## Calculated mean nearest-neighbour distance and minimum direct gap of crystals that contain aluminium

This table collects mean nearest-neighbour distance and minimum direct gap for 11 crystals that contain aluminium, all obtained from rev-vdW-DF2 calculations in VASP 6.6.1.

```json
[
  {"crystal": "AlTe", "structure": "R-3m", "mean nearest-neighbour distance (Å)": 2.6256, "minimum direct gap (eV)": 1.357},
  {"crystal": "AlIn7Te8", "structure": "Cm", "mean nearest-neighbour distance (Å)": 2.7960, "minimum direct gap (eV)": 0.294},
  {"crystal": "AlTlBr4", "structure": "C2/m", "mean nearest-neighbour distance (Å)": 2.6382, "minimum direct gap (eV)": 2.905},
  {"crystal": "AlB2N3", "structure": "Amm2", "mean nearest-neighbour distance (Å)": 1.4955, "minimum direct gap (eV)": 2.989},
  {"crystal": "AlB3N4", "structure": "Imm2", "mean nearest-neighbour distance (Å)": 1.5021, "minimum direct gap (eV)": 2.772},
  {"crystal": "Mg2Al2Se5", "structure": "P-3m1", "mean nearest-neighbour distance (Å)": 2.4752, "minimum direct gap (eV)": 1.141},
  {"crystal": "ScAlSb2O6", "structure": "Pmm2", "mean nearest-neighbour distance (Å)": 1.9488, "minimum direct gap (eV)": 1.212},
  {"crystal": "InAlN2", "structure": "P3m1", "mean nearest-neighbour distance (Å)": 1.9964, "minimum direct gap (eV)": 0.605},
  {"crystal": "AlH2N", "structure": "P3m1", "mean nearest-neighbour distance (Å)": 1.3268, "minimum direct gap (eV)": 5.091},
  {"crystal": "AlBN2", "structure": "R3m", "mean nearest-neighbour distance (Å)": 1.6471, "minimum direct gap (eV)": 4.005},
  {"crystal": "AlB3N4", "structure": "P-6m2", "mean nearest-neighbour distance (Å)": 1.5647, "minimum direct gap (eV)": 2.393}
]
```

AlH2N has the largest minimum direct gap in the table, 5.091 eV, and AlIn7Te8 the smallest, 0.294 eV. Crystals with a larger minimum direct gap mostly have a smaller mean nearest-neighbour distance. Compare AlTlBr4 and ScAlSb2O6. The minimum direct gap is 2.905 eV for AlTlBr4 and 1.212 eV for ScAlSb2O6, and the mean nearest-neighbour distance is 2.6382 Å for AlTlBr4 and 1.9488 Å for ScAlSb2O6. The crystal with the larger minimum direct gap thus has the larger mean nearest-neighbour distance, against the tendency. Another deviation occurs between AlTe and InAlN2. The minimum direct gap is larger for AlTe (1.357 eV) than for InAlN2 (0.605 eV), whereas the mean nearest-neighbour distance is larger for AlTe (2.6256 Å) than for InAlN2 (1.9964 Å).